Calculated formation energy and density are given for 8 crystals of three elements. The calculations were done with PBEsol in GPAW.

| crystal | formation energy (eV/atom) | density (g/cm³) |
|---|---|---|
| Sn5PbC6 (P3m1) | 0.8612 | 7.446 |
| AgAu2Sn (F-43m) | -0.0450 | 13.815 |
| Cu3AgPt2 (Pm) | -0.0566 | 13.980 |
| Ir3RuSe8 (R-3) | -0.3372 | 10.166 |
| SrCu2Ge2 (I4/mmm) | -0.4082 | 6.600 |
| Cd4Te3Se (P-43m) | -0.4170 | 5.852 |
| SrMgSi (P4/nmm) | -0.4275 | 3.074 |
| BaSiO3 (Amm2) | -2.7286 | 5.399 |

Of all entries, the formation energy of Sn5PbC6 is highest (0.8612 eV/atom). That of BaSiO3 is lowest (-2.7286 eV/atom). A tendency is seen between density and formation energy. Where the density is higher, the formation energy is mostly higher too. One exception is Cu3AgPt2 compared with Sn5PbC6: Cu3AgPt2 has the higher density of the two (13.980 g/cm³ against 7.446 g/cm³), yet its formation energy is lower (-0.0566 eV/atom against 0.8612 eV/atom).